### Calculated values of degree of spin polarisation near the Fermi level, formation energy and mean nearest-neighbour distance for crystals of space group P2/m

Calculated degree of spin polarisation near the Fermi level, formation energy and mean nearest-neighbour distance of 9 crystals of space group P2/m are collected in the table. All values were obtained with PBEsol in the unnamed code.

| crystal | degree of spin polarisation (%) | formation energy (eV/atom) | mean nearest-neighbour distance (Å) |
|---|---|---|---|
| Fe5Co2Ni3 | 36 | -0.005 | 2.472 |
| MnFe4Pt5 | 23 | -0.197 | 2.644 |
| TiFeTe4 | 41 | -0.358 | 2.610 |
| Co2Cu | 70 | 0.140 | 2.441 |
| Co8PdRu | 42 | 0.104 | 2.434 |
| ErNbMo2 | 48 | 0.275 | 2.751 |
| Cr3MoAs4 | 27 | -0.118 | 2.473 |
| MnCr3As4 | 10 | -0.167 | 2.474 |
| MgCoPt2O4 | 14 | -1.242 | 1.913 |

Co2Cu has the highest degree of spin polarisation near the Fermi level in the table, and MnCr3As4 has the lowest degree of spin polarisation near the Fermi level. The formation energy mostly increases together with the degree of spin polarisation near the Fermi level. TiFeTe4 departs from this trend. Its degree of spin polarisation near the Fermi level is higher than that of Cr3MoAs4 (41 % against 27 %), yet its formation energy is lower (-0.358 eV/atom against -0.118 eV/atom).